**Band gaps of crystals that contain tin**

Below are the band gaps of 13 crystals that contain tin. They were calculated with B3PW91. The program was PySCF 2.15.1. All structures had already been relaxed with r2SCAN. This is a different method from the one used for the values. The formula of each crystal gives its mean atomic mass. No calculation is involved in that value.

| crystal | structure | band gap (eV) | mean atomic mass (u) |
|---|---|---|---|
| SnPbO3 | cubic perovskite | 2.94 | 74.78 |
| Si2GeSn | Pmm2 | 1.07 | 61.88 |
| CsSnI2Br | P4/mmm | 1.36 | 117.06 |
| Si2GeSn | P-4m2 | 1.25 | 61.88 |
| Si3Ge2Sn | Imm2 | 1.17 | 58.04 |
| Sn2TeS3 | C2 | 2.71 | 76.87 |
| Ba3SnO | Pm-3m | 0.00 | 109.34 |
| SiGeSn2 | P-4m2 | 1.00 | 84.53 |
| SiSn | wurtzite | 1.20 | 73.40 |
| Si5GeSn2 | Pm | 1.01 | 56.31 |
| Si5GeSn2 | Cmm2 | 1.13 | 56.31 |
| Sn3As4 | P-43m | 1.51 | 93.69 |
| Ge3SnTe4 | Pmmm | 0.48 | 105.88 |

- The largest band gap belongs to SnPbO3. The smallest band gap belongs to Ba3SnO.
- The mean atomic mass does not follow the band gap in any clear way here.
- SiGeSn2 and Si5GeSn2 (Pm) have nearly the same band gap, 1.00 eV and 1.01 eV. Their mean atomic mass differs clearly, with 84.53 u against 56.31 u.